# Calculated volume per atom and density, crystals that contain germanium

For 12 crystals that contain germanium I ran CHGNet 0.3.0 calculations in the chgnet package. The table gives the resulting volume per atom and density. The mean atomic mass is not computed. I derived it from the formula.

\begin{tabular}{lrrrr}
\hline
crystal & structure & mean atomic mass (u) & volume per atom (Å³) & density (g/cm³) \\
\hline
Si2GeO6 & C222 & 25.0 & 14.9 & 2.8 \\
Si5Ge & Imm2 & 35.5 & 21.0 & 2.8 \\
SiGe3O8 & C2 & 31.2 & 15.1 & 3.4 \\
Si5GeN8 & Cc & 23.2 & 11.0 & 3.5 \\
Mg2ZnGe3S6 & P2/m & 43.7 & 18.9 & 3.8 \\
Si2GeSn & P-4m2 & 61.9 & 24.8 & 4.1 \\
Sr2MnGeO6 & P-3m1 & 39.9 & 13.1 & 5.0 \\
SiGeO4 & Cmmm & 27.5 & 8.9 & 5.1 \\
Ga2GeTe4 & I-4m2 & 103.2 & 27.9 & 6.1 \\
GePb & zinc blende & 139.9 & 34.1 & 6.8 \\
Fe3Ge & P6\_3/mmc & 60.0 & 11.9 & 8.4 \\
HfGe2 & Cmcm & 107.9 & 18.2 & 9.8 \\
\hline
\end{tabular}

A larger volume per atom tends to go with a higher mean atomic mass, though not in every case. One exception: Si5Ge has a larger volume per atom than Fe3Ge, 21.0 Å³ against 11.9 Å³, but its mean atomic mass is lower, 35.5 u against 60.0 u. SiGe3O8 and Sr2MnGeO6 break the tendency too. SiGe3O8 has the larger volume per atom (15.1 Å³ against 13.1 Å³), yet its mean atomic mass is lower (31.2 u against 39.9 u).